## Gap between filled and empty levels and maximum atomic spin moment of point defects in crystals that contain nitrogen

Here are 9 point defects in crystals that contain nitrogen, with their gap between filled and empty levels and maximum atomic spin moment as calculated with PBE0 using the unnamed code. These values rest on structures that had already been relaxed with a different method, r2SCAN.

```
crystal   crystal structure                        defect  gap between filled and empty levels (eV)  max. spin moment of an atom (μB)
CaCN2                  R-3m   C vacancy, cell of 51 atoms                                      3.55                              0.35
Ge2SiN4                  Cc  Si vacancy, cell of 27 atoms                                      2.37                              0.58
ScInN2                 P3m1     C-doped, cell of 36 atoms                                      2.16                              0.49
YSc3AlN5                 Cm    Mn-doped, cell of 30 atoms                                      1.97                              3.51
AlBN2                Pmc2_1    Pb-doped, cell of 32 atoms                                      1.78                              0.19
MnSiN2               Pna2_1    Sb-doped, cell of 32 atoms                                      1.72                              4.03
CuPN2                 I-42d    Te-doped, cell of 32 atoms                                      1.68                              0.20
InN                wurtzite  In vacancy, cell of 35 atoms                                      0.61                              0.65
GaAlN2                 P3m1                      8.33% Zn                                      0.00                              0.24
```

Set side by side, the maximum atomic spin moments and gaps between filled and empty levels in the table do not follow each other in any obvious way. Looking at maximum atomic spin moment alone, Sb-doped MnSiN2 leads with 4.03 μB, and Pb-doped AlBN2 trails with 0.19 μB.